**Computed defect formation energy and maximum shift of a host atom for point defects in crystals that contain sulfur**

The table that follows gathers 10 point defects in crystals that contain sulfur together with their defect formation energy and maximum shift of a host atom. The values are not measured but calculated, with PET-MAD-S 1.6 as implemented in UPET 0.3.1.

```
crystal	crystal structure	defect	defect formation energy (eV)	max. shift of a host atom (Å)
PdS	P4_2/m	Pd vacancy (site 1 of 3), cell of 31 atoms	2.3	0.07
NiS	P4_2/mmc	Ni-on-S antisite, cell of 32 atoms	4.7	0.08
Zn3Cd2S5	R3m	Zn interstitial, cell of 31 atoms	2.5	0.12
HfMoPb2S4	P-6m2	Hf vacancy, cell of 31 atoms	4.1	0.20
Pb3SeS2	Immm	S vacancy, cell of 29 atoms	2.9	0.24
Pb2TeS	R-3m	Te-on-Pb antisite, cell of 28 atoms	2.1	0.51
GaInS3	R32	S interstitial, cell of 31 atoms	1.5	0.80
Nb3S4	P6_3/m	C interstitial, cell of 29 atoms	2.3	1.01
Mg8TeSe3S4	P3m1	S interstitial, cell of 49 atoms	1.0	1.11
Zn2Cd2SeS3	P3m1	Xe interstitial, cell of 33 atoms	5.3	1.60
```

Between defect formation energy and maximum shift of a host atom the table shows no evident connection. Each defect is taken as neutral, and atoms are exchanged with the pure elements when computing its energy.